Below are formation energy and mean nearest-neighbour distance of 14 crystals of space group P-62m that contain tellurium. We calculated them with VASP at the PBEsol level. The column for mean atomic mass comes from the formula alone.

\begin{tabular}{lrrr}
\hline
crystal & mean atomic mass (u) & formation energy (eV/atom) & mean nearest-neighbour distance (Å) \\
\hline
Sb3Te3N & 108.87 & 0.15 & 2.506 \\
La8Te & 137.65 & -0.30 & 3.376 \\
Zr6TiTe2 & 94.49 & -0.48 & 2.840 \\
Cr3Ag2TeS6 & 57.64 & -0.51 & 2.348 \\
Sc6TiTe2 & 63.64 & -0.56 & 2.863 \\
Sc6VTe2 & 63.99 & -0.57 & 2.827 \\
Zr6FeTe2 & 95.38 & -0.60 & 2.781 \\
Zr6NiTe2 & 95.69 & -0.65 & 2.792 \\
Zr6GaTe2 & 96.92 & -0.67 & 2.837 \\
Sc12MnCoTe4 & 64.65 & -0.67 & 2.796 \\
Sc6FeTe2 & 64.53 & -0.67 & 2.791 \\
NaLi2Te3 & 69.94 & -0.68 & 2.973 \\
Sc6NiTe2 & 64.85 & -0.73 & 2.819 \\
Sc6RhTe2 & 69.76 & -0.83 & 2.843 \\
\hline
\end{tabular}

The formation energy ranges from -0.83 eV/atom for Sc6RhTe2 to 0.15 eV/atom for Sb3Te3N. In these crystals, mean atomic mass and formation energy do not appear to be related in any clear way.